This table covers 12 films that contain phosphorus. It gives their electron affinity and band gap, calculated with LDA. The program was CP2K. The geometries come from an earlier relaxation with PBE.

<table>
<tr><th>crystal</th><th>crystal structure</th><th>film</th><th>electron affinity (eV)</th><th>band gap (eV)</th></tr>
<tr><td>Al3InP4(11-20)</td><td>P3m1</td><td>9.9 Å</td><td>4.1</td><td>1.56</td></tr>
<tr><td>Al5SbAs3P(11-20)</td><td>R3m</td><td>8.2 Å</td><td>4.3</td><td>0.96</td></tr>
<tr><td>Ga5As2P3(11-20)</td><td>R3m</td><td>5.9 Å</td><td>5.0</td><td>0.37</td></tr>
<tr><td>AlP(11-20)</td><td>wurtzite</td><td>3.9 Å</td><td>4.0</td><td>2.16</td></tr>
<tr><td>Al3SbAsP(11-20)</td><td>P3m1</td><td>8.2 Å</td><td>4.3</td><td>0.92</td></tr>
<tr><td>Ga2In3As4P(100)</td><td>Imm2</td><td>6.3 Å</td><td>4.7</td><td>0.33</td></tr>
<tr><td>Al3Ga2As2P3(100)</td><td>Imm2</td><td>5.9 Å</td><td>5.1</td><td>0.40</td></tr>
<tr><td>BP(10-10)</td><td>wurtzite</td><td>8.3 Å</td><td>4.7</td><td>0.73</td></tr>
<tr><td>Ga3As2P(010)</td><td>Imm2</td><td>18.0 Å</td><td>4.2</td><td>0.79</td></tr>
<tr><td>InP(110)</td><td>–</td><td>8 Å, P at the surface</td><td>4.3</td><td>1.10</td></tr>
<tr><td>In5AsP4(100)</td><td>I-4m2</td><td>4.2 Å</td><td>3.8</td><td>1.62</td></tr>
<tr><td>In3AsP2(11-20)</td><td>P3m1</td><td>8.5 Å</td><td>4.3</td><td>0.97</td></tr>
</table>

The electron affinity ranges from 3.8 eV for In5AsP4(100) to 5.1 eV for Al3Ga2As2P3(100). In most cases a larger band gap goes with a smaller electron affinity. This is a tendency, not a law. Compare InP(110) and Ga3As2P(010). The band gap of InP(110) is larger: 1.10 eV against 0.79 eV. But its electron affinity is larger: 4.3 eV against 4.2 eV. The mean electron affinity is 4.8 eV for the 4 crystals that contain gallium, and 4.2 eV for the rest.